Calculated minimum direct gaps for crystals that contain silicon

For 9 crystals that contain silicon we calculated the minimum direct gaps with WC in Quantum ESPRESSO 7.5, and the table collects those values. We took the structures as relaxed with PBEsol and then ran the calculations on them. The mean atomic mass column is just worked out from the formula of each crystal.

\begin{tabular}{lrrr}
\hline
crystal & structure & mean atomic mass (u) & minimum direct gap (eV) \\
\hline
SiGe & Pm & 50.4 & 0.36 \\
SiGe & P3m1 & 50.4 & 0.47 \\
SnSiO4 & C2 & 35.1 & 3.02 \\
SiGeO4 & Cmmm & 27.5 & 3.00 \\
SiGeSn2O8 & Cmmm & 38.8 & 1.36 \\
SiGeN2O & Cm & 28.9 & 3.89 \\
SiGeO4 & C2 & 27.5 & 4.38 \\
Si11Ge3 & Imm2 & 37.6 & 0.36 \\
SiGeO4 & P-42\_1m & 27.5 & 2.94 \\
\hline
\end{tabular}

The 6 crystals that contain oxygen have a mean minimum direct gap of 3.10 eV, and the rest have one of 0.40 eV. Now compare minimum direct gap with mean atomic mass: crystals with a larger minimum direct gap mostly have a lower mean atomic mass. Not every crystal fits, though. SnSiO4 has a minimum direct gap of 3.02 eV against 2.94 eV for SiGeO4 (P-42_1m), but its mean atomic mass, at 35.1 u, is higher than the 27.5 u of SiGeO4 (P-42_1m).